Overview of films with (010) faces with calculated surface energy, density of states near the Fermi level and mean nearest-neighbour distance

We calculate the surface energy, density of states near the Fermi level and mean nearest-neighbour distance of 12 films with (010) faces with PBE, using Quantum ESPRESSO 7.5, and collect the values in the table below.

| crystal | crystal structure | film | surface energy (J/m²) | DOS within 0.2 eV of the Fermi level (states/eV per atom) | mean nearest-neighbour distance (Å) |
|---|---|---|---|---|---|
| HfTa2NbO8(010) | Imm2 | 7.0 Å | 0.714 | 0.3 | 1.9758 |
| Ti6CN5(010) | C2/m | 13.6 Å | 2.589 | 0.4 | 2.0703 |
| Nb3AsP2(010) | Imm2 | 15.2 Å | 2.411 | 0.5 | 2.5160 |
| ZrTi2N3(010) | Immm | 8.8 Å | 1.277 | 0.5 | 2.0962 |
| MoSiGe(010) | P2_1/m | 5.1 Å | 1.923 | 0.6 | 2.5165 |
| Nb3CN2(010) | Immm | 6.6 Å | 1.393 | 0.6 | 2.1397 |
| Ag3O4(010) | P2_1/c | 9.3 Å | 0.909 | 0.7 | 2.0296 |
| TiTaSiGe(010) | Cm | 7.1 Å | 1.706 | 0.8 | 2.5166 |
| AgW4(010) | Fmmm | 6.7 Å | 2.611 | 0.9 | 2.6942 |
| Fe4Ni(010) | Fmmm | 4.0 Å | 2.246 | 1.2 | 2.4129 |
| TiTaW2(010) | Cmm2 | 6.9 Å | 2.671 | 1.3 | 2.7216 |
| Hf2Nb3(010) | Fmmm | 7.4 Å | 1.721 | 1.5 | 2.8266 |

Hf2Nb3(010) has the highest density of states near the Fermi level in the table, at 1.5 states/eV per atom, and HfTa2NbO8(010) the lowest, at 0.3 states/eV per atom. Ranking the crystals by density of states near the Fermi level and by mean nearest-neighbour distance gives broadly similar orders, with a higher density of states near the Fermi level usually meaning a larger mean nearest-neighbour distance. Ag3O4(010) departs from this tendency: its density of states near the Fermi level is higher than that of Nb3AsP2(010) (0.7 states/eV per atom against 0.5 states/eV per atom), yet its mean nearest-neighbour distance is smaller (2.0296 Å against 2.5160 Å). Fe4Ni(010) and MoSiGe(010) also depart from the tendency: Fe4Ni(010) has the higher density of states near the Fermi level (1.2 states/eV per atom against 0.6 states/eV per atom), yet its mean nearest-neighbour distance is smaller (2.4129 Å against 2.5165 Å). For the 3 crystals that contain nitrogen, the mean density of states near the Fermi level comes to 0.5 states/eV per atom. The remaining crystals average 0.9 states/eV per atom.